The table lists work function, mean nearest-neighbour distance and density of states near the Fermi level for 8 films with (001) faces. All values were calculated with PBEsol in GPAW.

| crystal | crystal structure | film | work function (eV) | mean nearest-neighbour distance (Å) | DOS within 0.2 eV of the Fermi level (states/eV per atom) |
|---|---|---|---|---|---|
| TiNbN2(001) | I4_1/amd | 8.6 Å | 2.934 | 2.0954 | 0.46 |
| ZrTiSi4(001) | P2/c | 8.5 Å | 4.060 | 2.5198 | 0.56 |
| WSi2(001) | I4/mmm | 3.9 Å | 4.516 | 2.5202 | 1.13 |
| HfSi(001) | Pnma | 7.8 Å | 4.095 | 2.5387 | 0.79 |
| Ni2Mo(001) | Immm | 3.8 Å | 5.222 | 2.5425 | 2.16 |
| ZrHfNi2(001) | – | 8 Å, Zr at the surface | 4.003 | 2.5492 | 0.85 |
| Ru2W4Mo3(001) | – | 14 Å, Ru at the surface | 4.467 | 2.6317 | 0.75 |
| Li(001) | fcc | 10.8 Å | 3.160 | 3.0469 | 0.50 |

The work function ranges from 2.934 eV for TiNbN2(001) to 5.222 eV for Ni2Mo(001). A higher density of states near the Fermi level mostly goes with a larger work function here. Compare ZrHfNi2(001) (density of states near the Fermi level 0.85 states/eV per atom, work function 4.003 eV) with Ru2W4Mo3(001) (density of states near the Fermi level 0.75 states/eV per atom, work function 4.467 eV). ZrHfNi2(001) has the higher density of states near the Fermi level, yet the smaller work function.